**Calculated density of states near the Fermi level and surface energy of films that contain nitrogen**

This step of the workflow collects the density of states near the Fermi level and surface energy of 11 films that contain nitrogen, each calculated with PBE using VASP.

| crystal | crystal structure | film | DOS within 0.2 eV of the Fermi level (states/eV per atom) | surface energy (J/m²) |
|---|---|---|---|---|
| VWN2(11-20) | P-6m2 | 4.2 Å | 1.0 | 2.70 |
| NbMo2CN2(11-20) | P3m1 | 7.3 Å | 0.5 | 2.54 |
| Zr2Ti3N5(100) | C2/m | 13.5 Å | 0.4 | 2.53 |
| Zr2TiNbN4(010) | C2/m | 7.9 Å | 0.5 | 2.48 |
| HfTaN2(11-20) | P-6m2 | 4.6 Å | 0.7 | 2.31 |
| Ta3Mo3N4(110) | P4mm | 6.5 Å | 0.6 | 2.08 |
| Zr2CN(110) | P4/mmm | 4.7 Å | 0.3 | 1.55 |
| NbVN2(11-20) | P3m1 | 9.3 Å | 0.8 | 1.39 |
| Zr2TiN3(110) | I4/mmm | 9.0 Å | 0.5 | 1.30 |
| ZrTiN2(110) | P4/mmm | 6.7 Å | 0.4 | 1.20 |
| AlCu2IN2(100) | I-4m2 | 7.6 Å | 0.7 | 0.04 |

The surface energy ranges from 0.04 J/m² for AlCu2IN2(100) to 2.70 J/m² for VWN2(11-20). Knowing the density of states near the Fermi level of a crystal in this set says little about its surface energy.